**Table of Fermi velocity and minimum optical phonon frequency for crystals of space group P4/mmm that contain molybdenum**

Calculations with PBE in CP2K gave Fermi velocity and minimum optical phonon frequency for 8 crystals of space group P4/mmm that contain molybdenum, as tabulated below.

\begin{tabular}{lrr}
\hline
crystal & mean Fermi velocity (×10⁵ m/s) & min. optical phonon at Γ (cm⁻¹) \\
\hline
Co2RuMo & 3.181 & 138.8 \\
PtMo & 4.365 & 129.2 \\
CoMo & 5.193 & 172.1 \\
TiMoN2 & 5.254 & -226.3 \\
AgMo3 & 5.309 & 59.4 \\
CuMo & 5.628 & 153.5 \\
TaMoN2 & 5.980 & -345.4 \\
TaMoC2 & 6.849 & 143.3 \\
\hline
\end{tabular}

At the top of the Fermi velocity range is TaMoC2 with 6.849 ×10⁵ m/s. At the bottom is Co2RuMo with 3.181 ×10⁵ m/s. In this table, minimum optical phonon frequency and Fermi velocity show no clear relation.

A negative value in the phonon column marks an imaginary frequency. This means the structure does not hold in this form.